**Point defects in crystals that contain germanium and their calculated maximum gap near the Fermi level and maximum atomic spin moment**

All maximum gap near the Fermi level and maximum atomic spin moment values for the 10 point defects in crystals that contain germanium below were calculated in CP2K 2026.2 at the PBE level. The geometries were taken from an earlier relaxation with LDA.

\begin{tabular}{lrrrr}
\hline
crystal & crystal structure & defect & max. gap near the Fermi level (eV) & max. spin moment of an atom (μB) \\
\hline
Si3Ge3N8 & C2 & Ga-doped, cell of 28 atoms & 2.8 & 0.116 \\
Zn2GeSnO6 & R3 & 25\% Li & 2.3 & 0.120 \\
Mg2TiGeO6 & R3 & Mg vacancy (site 1 of 2), cell of 39 atoms & 3.3 & 0.248 \\
Si5GeN8 & Pm & N vacancy (site 2 of 8), cell of 27 atoms & 1.1 & 0.384 \\
Mg2SiGeN4 & Pc & N vacancy (site 4 of 4), cell of 31 atoms & 1.9 & 0.413 \\
ZrSiGe2O8 & C2/m & Bi-doped, cell of 48 atoms & 1.1 & 0.429 \\
GeP & – & Si-doped, sheet, cell of 36 atoms & 1.1 & 0.630 \\
Mg2SiGeO6 & R3 & Cu-doped, cell of 40 atoms & 2.9 & 0.645 \\
ZrGeO4 & F222 & N-doped, +1.5\% biaxial strain in the (110) plane, cell of 30 atoms & 2.7 & 0.697 \\
MgGeN2 & Pna2\_1 & C-doped, cell of 32 atoms & 1.9 & 0.761 \\
\hline
\end{tabular}

Taken separately, the 5 crystals that contain oxygen average 2.5 eV in maximum gap near the Fermi level, and the rest average 1.8 eV. No evident connection between the maximum atomic spin moment and the maximum gap near the Fermi level emerges from these data.